# Calculated density and mean nearest-neighbour distance of crystals of two elements

Listed here are 12 crystals of two elements together with their density and mean nearest-neighbour distance, each obtained from a PET-OMAD-S calculation in UPET.

```
crystal            density (g/cm³)  mean nearest-neighbour distance (Å)
BeF2 (P3_121)                  2.3                                1.553
SbO2 (C2/c)                    6.6                                2.010
SiP2 (Pa-3)                    3.3                                2.232
SiGe3 (P3m1)                   4.7                                2.416
TiBe (CsCl type)               3.8                                2.517
GaSi (NiAs type)               4.6                                2.616
V3Pt (Cu3Au type)             10.7                                2.675
NbAl3 (I4/mmm)                 4.6                                2.703
CaBr2 (rutile)                 3.4                                2.866
MgAg (R-3m)                    6.1                                2.871
CaI2 (Pnnm)                    4.1                                3.085
CsRb3 (Fm-3m)                  1.8                                4.896
```

For the crystals listed, the mean nearest-neighbour distance and the density appear to be unrelated in any clear way. Although their mean nearest-neighbour distances are close (2.675 Å for V3Pt, 2.703 Å for NbAl3), the densities of V3Pt and NbAl3 differ clearly: 10.7 g/cm³ against 4.6 g/cm³.